Density and mean nearest-neighbour distance across crystals that contain indium

Below you'll find 12 crystals that contain indium with their density and mean nearest-neighbour distance. These are calculated values. The method was PET-OMat-S, run in UPET. The mean atomic mass was not calculated. It is read off from the formula of each crystal.

<table>
<tr><th>crystal</th><th>density (g/cm³)</th><th>mean nearest-neighbour distance (Å)</th><th>mean atomic mass (u)</th></tr>
<tr><td>MgIn3 (Cu3Au type)</td><td>6.05</td><td>3.2945</td><td>92</td></tr>
<tr><td>Al3GaIn4As8 (I-4m2)</td><td>4.75</td><td>2.5439</td><td>76</td></tr>
<tr><td>InB2Sb3 (P3m1)</td><td>5.99</td><td>2.4118</td><td>84</td></tr>
<tr><td>Al2InAs2N (Imm2)</td><td>4.55</td><td>2.2764</td><td>55</td></tr>
<tr><td>InBiO3 (R32)</td><td>8.15</td><td>2.2523</td><td>74</td></tr>
<tr><td>AlGa2In2As4P (Cm)</td><td>4.77</td><td>2.4937</td><td>73</td></tr>
<tr><td>In2Si2O7 (Fd-3m)</td><td>6.08</td><td>1.8859</td><td>36</td></tr>
<tr><td>Sr2Ca2InBi (Pmm2)</td><td>4.24</td><td>3.3356</td><td>97</td></tr>
<tr><td>InN (P6_3/mmc)</td><td>7.92</td><td>2.3757</td><td>64</td></tr>
<tr><td>Al2InN3 (P3m1)</td><td>4.72</td><td>1.9351</td><td>35</td></tr>
<tr><td>GaIn4P5 (R3m)</td><td>4.48</td><td>2.5175</td><td>68</td></tr>
<tr><td>ScAlGaInN4 (Imma)</td><td>6.07</td><td>2.1448</td><td>39</td></tr>
</table>

The mean nearest-neighbour distance of Sr2Ca2InBi is the largest here, 3.3356 Å. The mean nearest-neighbour distance of In2Si2O7 is the smallest, 1.8859 Å. Crystals with a higher mean atomic mass mostly have a larger mean nearest-neighbour distance as well. It is a tendency, not a strict rule. Against this, InB2Sb3 has a higher mean atomic mass than GaIn4P5 (84 u against 68 u). Its mean nearest-neighbour distance, 2.4118 Å, is smaller than that of GaIn4P5, 2.5175 Å.